Computed values of lattice parameter c, longitudinal speed of sound and transverse speed of sound, crystals of space group Cmcm

For 6 crystals of space group Cmcm, we calculated the lattice parameter c, longitudinal speed of sound and transverse speed of sound with PET-OMat-S+D3(BJ), using UPET. The results are collected in the following table.

```
crystal   c (Å)  longitudinal speed of sound (km/s)  transverse speed of sound (km/s)
CrAsO4    6.251                                6.46                              3.74
NbCrO4    6.123                                6.04                              3.54
CrSbO4    6.188                                5.06                              2.70
SrBiBrO2  5.693                                3.61                              2.15
SrBiClO2  5.626                                3.42                              1.85
SrBiIO2   5.788                                3.33                              1.95
```

Looking at the transverse speed of sound column, the values range from 1.85 km/s for SrBiClO2 up to 3.74 km/s for CrAsO4. Crystals with a higher transverse speed of sound mostly have a higher longitudinal speed of sound as well. An exception: SrBiIO2 has a transverse speed of sound of 1.95 km/s and SrBiClO2 one of 1.85 km/s, so the transverse speed of sound of SrBiIO2 is higher. Even so, the longitudinal speed of sound of SrBiIO2 (3.33 km/s) is lower than that of SrBiClO2 (3.42 km/s). Going down the group in the series SrBiClO2 1.85 km/s, SrBiBrO2 2.15 km/s, SrBiIO2 1.95 km/s, the transverse speed of sound does not change in one direction only. Splitting the table helps here: the 3 crystals that contain chromium have an average transverse speed of sound of 3.33 km/s, the other crystals one of 1.98 km/s.